We calculated the defect formation energy and maximum shift of a host atom of 17 nitrogen interstitials with PET-MAD-S 1.6. The calculations were run in UPET. The results are in the table.

| crystal | crystal structure | defect | defect formation energy (eV) | max. shift of a host atom (Å) |
|---|---|---|---|---|
| TiN | rock salt | N interstitial, cell of 33 atoms | 4.545 | 0.65 |
| TiIrO4 | Cmmm | N interstitial, cell of 25 atoms | 3.580 | 0.92 |
| ZrB2 | P6/mmm | N interstitial, cell of 25 atoms | 3.133 | 0.43 |
| HfTi2CN2 | I4/mmm | N interstitial, cell of 31 atoms | 3.056 | 0.66 |
| GaInAsN | R3m | N interstitial, −1% biaxial strain in the (0001) plane, cell of 29 atoms | 2.696 | 1.57 |
| RhTe | NiAs type | N interstitial, cell of 33 atoms | 2.625 | 0.53 |
| W2MoN3 | P-6m2 | N interstitial, cell of 25 atoms | 2.403 | 0.51 |
| Pt2Sn3 | P6_3/mmc | N interstitial, cell of 31 atoms | 2.360 | 0.33 |
| Hf4BN3 | Pm-3m | N interstitial, cell of 33 atoms | 1.286 | 0.27 |
| ScIrAs | P-62m | N interstitial, cell of 28 atoms | 0.579 | 0.40 |
| AgMo3 | P2/m | N interstitial, cell of 25 atoms | -0.074 | 0.20 |
| Y3Au4 | R-3 | N interstitial, cell of 29 atoms | -0.493 | 0.32 |
| Ta2Si | I4/mcm | N interstitial, cell of 25 atoms | -0.571 | 0.10 |
| LiMg2Ga | Heusler | N interstitial, cell of 33 atoms | -0.984 | 0.30 |
| Ta6C2N | P312 | N interstitial, cell of 28 atoms | -1.221 | 0.14 |
| Mg | hcp | N interstitial, cell of 37 atoms | -1.523 | 0.10 |
| Ta4Nb4CN3 | P3m1 | N interstitial, cell of 49 atoms | -2.690 | 0.14 |

There is a trend in the table. Crystals with a higher defect formation energy tend to have a larger maximum shift of a host atom. Compare the N interstitial in TiN with the N interstitial in GaInAsN. The defect formation energy is higher for the N interstitial in TiN (4.545 eV) than for the N interstitial in GaInAsN (2.696 eV). But the maximum shift of a host atom of the N interstitial in TiN (0.65 Å) is smaller than that of the N interstitial in GaInAsN (1.57 Å). Taking only the 3 crystals that contain titanium, the mean defect formation energy is 3.727 eV. Taking all the others, it is 0.538 eV. In the table, the defect formation energy ranges from -2.690 eV for the N interstitial in Ta4Nb4CN3 to 4.545 eV for the N interstitial in TiN. So the N interstitial in TiN has the highest defect formation energy and the N interstitial in Ta4Nb4CN3 the lowest defect formation energy. We only look at neutral defects. Their energies refer to exchange of atoms with the pure elements.